### Point defects in crystals that contain aluminium: defect formation energy, outward shift of the neighbours and maximum shift of a host atom

Here we list defect formation energy, outward shift of the neighbours and maximum shift of a host atom for 15 point defects in crystals that contain aluminium. The calculations used MACE-MPA-0+D3(BJ) and were run in MACE.

| crystal | crystal structure | defect | defect formation energy (eV) | mean outward shift of neighbours (Å) | max. shift of a host atom (Å) |
|---|---|---|---|---|---|
| LaYAl2O6 | R32 | Al vacancy, cell of 39 atoms | 11.75 | 0.124 | 0.51 |
| Al8Se7S | Cm | Se vacancy (site 3 of 7), cell of 31 atoms | 3.20 | -0.298 | 0.32 |
| Al2Se2BrCl | Pmm2 | Se-on-Cl antisite, −1.2% biaxial strain in the (001) plane, cell of 24 atoms | 1.87 | -0.163 | 0.17 |
| Al2Ga3InN6 | P3m1 | Ga vacancy (site 2 of 3), cell of 35 atoms | 6.97 | 0.271 | 0.29 |
| AlGa2N3 | P3m1 | Ga vacancy (site 3 of 4), cell of 35 atoms | 7.04 | 0.216 | 0.28 |
| AlB3P2N2 | Cm | P vacancy (3-fold site), cell of 31 atoms | 0.89 | -0.065 | 1.50 |
| AlGa2InO6 | R3 | Al-on-In antisite, cell of 40 atoms | -3.33 | -0.177 | 0.25 |
| Al3In2Sb3P2 | R3m | In vacancy (next to 4 P), cell of 29 atoms | 3.26 | -0.127 | 0.17 |
| Al4Ga2As5P | Cm | As-on-Al antisite (site 4 of 4), cell of 36 atoms | 1.62 | 0.048 | 0.07 |
| AlGaIn2O6 | P-6m2 | O vacancy (next to 1 Ga and 3 In), cell of 29 atoms | 5.04 | 0.003 | 0.24 |
| BaLaAlO4 | I4mm | Al vacancy, cell of 34 atoms | 9.92 | 0.209 | 0.48 |
| Al5SbAs3P | Cm | Al vacancy (next to 1 As, 2 P and 1 Sb), cell of 29 atoms | 2.73 | -0.282 | 0.83 |
| Al4SbAs2P | Pmm2 | P-on-Al antisite (next to 2 As, 1 P and 1 Sb), cell of 32 atoms | 1.92 | -0.052 | 0.08 |
| AlInSbP | R3m | Al vacancy, cell of 27 atoms | 1.71 | -0.329 | 0.37 |
| Al2O3 | C2/m | O vacancy (site 2 of 3), cell of 29 atoms | 8.10 | -0.031 | 0.29 |

Knowing the defect formation energy of a crystal here does not help predict its maximum shift of a host atom. Mean maximum shift of a host atom: 0.69 Å for the 3 crystals that contain nitrogen, 0.32 Å for the others. The defects are neutral. Their energies are for atoms exchanged with the pure elements.